In this exercise we look at 16 films that contain sulfur. For each one, the minimum direct gap and electron affinity were calculated with LDA, using GPAW. A relaxation with PBE provided the crystal structures for these calculations.

```
crystal,crystal structure,film,minimum direct gap (eV),electron affinity (eV)
Zn3TeSeS(010),Cm,6.1 Å,1.91,3.967
PbS(001),rock salt,15.0 Å,0.72,3.974
Pb5Se3S2(110),C2/m,12.3 Å,0.83,4.034
Pb5TeS4(100),C2/m,12.4 Å,0.71,4.134
CuAgAs2S2(100),Pmn2_1,5.8 Å,1.00,4.187
Al2SeS(100),Pmn2_1,7.5 Å,1.29,4.243
GaCuS2(110),I-42d,7.6 Å,1.18,4.253
ZnBe3TeSe2S(010),Cm,7.6 Å,2.00,4.282
CdS(110),zinc blende,4.2 Å,1.93,4.311
WSBr(001),F-43m,15.1 Å,0.47,4.381
ScInS3(010),Cm,5.7 Å,1.12,4.827
Sr3Cd3Ge3Te8S4(100),–,"13 Å, S at the surface",0.72,4.850
CuInS2(110),I-42d,9.9 Å,0.53,4.863
Cd2HgSeS2(11-20),P3m1,8.5 Å,1.06,4.920
Zr2SO3(010),–,"10 Å, S at the surface",2.10,5.133
Hg3TeS2(110),–,"7 Å, S at the surface",0.33,5.498
```

There is no obvious tendency linking minimum direct gap and electron affinity among these crystals. The largest minimum direct gap in the table belongs to Zr2SO3(010) (2.10 eV). The smallest belongs to Hg3TeS2(110) (0.33 eV).